Band gaps of crystals of space group Imm2 that contain phosphorus

Here we list band gaps for 8 crystals of space group Imm2 that contain phosphorus. The calculations used PBEsol and were run in GPAW 26.7.0. Mean atomic mass comes from the chemical formula, not from the calculations.

| crystal | band gap (eV) | mean atomic mass (u) |
|---|---|---|
| Ga3AsP2 | 1.4 | 58 |
| Al3AsP2 | 1.3 | 36 |
| NbVAsP | 0.0 | 62 |
| Al2GaP3 | 1.5 | 36 |
| Al3Sb2P | 0.8 | 59 |
| Ga2SbAsP2 | 0.0 | 66 |
| In5As3P2 | 0.0 | 86 |
| In3AsP2 | 0.2 | 80 |

In most cases, the mean atomic mass is lower where the band gap is larger. This is a tendency, not a rule. Compare In3AsP2 and NbVAsP. In3AsP2 has the larger band gap, 0.2 eV against 0.0 eV. But its mean atomic mass is higher, 80 u against 62 u. Replacing one element by the next one down its group does not move the band gap steadily in one direction: Al3AsP2 1.3 eV, Ga3AsP2 1.4 eV, In3AsP2 0.2 eV.